**Densities of states near the Fermi level of crystals that contain nitrogen**

For 18 crystals that contain nitrogen, we calculated the densities of states near the Fermi level with rVV10 as implemented in VASP. Before these calculations, the structures were relaxed with PBE, which is a different method. The mean atomic mass follows from the formula alone and does not come from the calculations.

| crystal | structure | DOS within 0.2 eV of the Fermi level (states/eV per atom) | mean atomic mass (u) |
|---|---|---|---|
| Ir2N | P6_3/mmc | 0.94 | 133 |
| Mo2N | P6_3/mmc | 0.82 | 69 |
| HfRuN2 | P-6m2 | 0.71 | 77 |
| Tc2N | P6_3/mmc | 0.54 | 69 |
| Ta2N | P6_3/mmc | 0.51 | 125 |
| TiN | rock salt | 0.43 | 31 |
| Zr4TiN5 | C2/m | 0.39 | 48 |
| Re2N | P6_3/mmc | 0.38 | 129 |
| Hf3TaN4 | R-3m | 0.35 | 97 |
| Hf3NbN4 | R-3m | 0.34 | 86 |
| ZrN | rock salt | 0.34 | 53 |
| Hf3TiN4 | R-3m | 0.33 | 80 |
| Hf3NbN4 | C2/m | 0.33 | 86 |
| HfTiN2 | P-6m2 | 0.28 | 64 |
| HfN | NiAs type | 0.26 | 96 |
| Hf3RuN4 | R-3m | 0.24 | 87 |
| Ga2InSbN4 | P-42m | 0.17 | 54 |
| Sc3BN4 | I4/mmm | 0.03 | 25 |

Ir2N shows the highest density of states near the Fermi level, 0.94 states/eV per atom. At the other end, Sc3BN4 has the lowest density of states near the Fermi level, 0.03 states/eV per atom. The density of states near the Fermi level does not follow the mean atomic mass in any clear way here.